### Crystals of two elements: Fermi velocity, mean nearest-neighbour distance and density of states near the Fermi level

Calculated with HSE06 in the unnamed plane-wave code: Fermi velocity, mean nearest-neighbour distance and density of states near the Fermi level for 20 crystals of two elements. Mean atomic mass is taken from the formula alone.

\begin{tabular}{lrrrr}
\hline
crystal & mean Fermi velocity (×10⁵ m/s) & mean atomic mass (u) & mean nearest-neighbour distance (Å) & DOS within 0.2 eV of the Fermi level (states/eV per atom) \\
\hline
TaRu (Cmmm) & 5.38 & 141.0 & 2.69 & 0.628 \\
AuPt3 (I4/mmm) & 4.09 & 195.6 & 2.81 & 0.972 \\
Hf2C (CdI2 type) & 4.29 & 123.0 & 2.27 & 0.493 \\
In2Pt (antifluorite) & 13.23 & 141.6 & 2.77 & 0.330 \\
Cu2Pd (I4/mmm) & 11.97 & 77.8 & 2.53 & 0.183 \\
Zr3Ag (I4/mmm) & 3.27 & 95.4 & 3.04 & 0.974 \\
Cu2W (P6/mmm) & 3.91 & 103.6 & 2.47 & 0.545 \\
VRh3 (Cu3Au type) & 6.51 & 89.9 & 2.65 & 0.384 \\
SnSb (rock salt) & 15.43 & 120.2 & 3.06 & 0.361 \\
CoSn (NiAs type) & 7.32 & 88.8 & 2.55 & 0.342 \\
AsTe2 (CdI2 type) & 9.65 & 110.0 & 2.91 & 0.594 \\
VPt2 (Immm) & 6.58 & 147.0 & 2.68 & 0.488 \\
InMo3 (P4/mmm) & 4.22 & 100.7 & 2.72 & 0.424 \\
Ta2C (R-3m) & 4.30 & 124.6 & 2.17 & 0.460 \\
TiMo3 (Immm) & 6.17 & 83.9 & 2.68 & 0.448 \\
AgPd (WC type) & 7.74 & 107.1 & 2.84 & 0.355 \\
LaN2 (I4/mmm) & 5.68 & 55.6 & 1.68 & 0.506 \\
In2Rh (antifluorite) & 10.55 & 110.8 & 2.74 & 0.424 \\
VRu3 (Cu3Au type) & 5.87 & 88.5 & 2.65 & 0.853 \\
VW2 (I4/mmm) & 7.54 & 139.5 & 2.67 & 0.405 \\
\hline
\end{tabular}

On the whole, density of states near the Fermi level runs against Fermi velocity: the higher the Fermi velocity, the lower the density of states near the Fermi level, with exceptions. Compare AsTe2 and InMo3. AsTe2 has a higher Fermi velocity (9.65 ×10⁵ m/s vs 4.22 ×10⁵ m/s), but its density of states near the Fermi level is higher: 0.594 states/eV per atom vs 0.424 states/eV per atom. In2Rh and CoSn give another counterexample. The Fermi velocity of In2Rh, 10.55 ×10⁵ m/s, is higher than the 7.32 ×10⁵ m/s of CoSn, while the density of states near the Fermi level of In2Rh, 0.424 states/eV per atom, is higher than the 0.342 states/eV per atom of CoSn. Density of states near the Fermi level is highest for Zr3Ag (0.974 states/eV per atom) and lowest for Cu2Pd (0.183 states/eV per atom).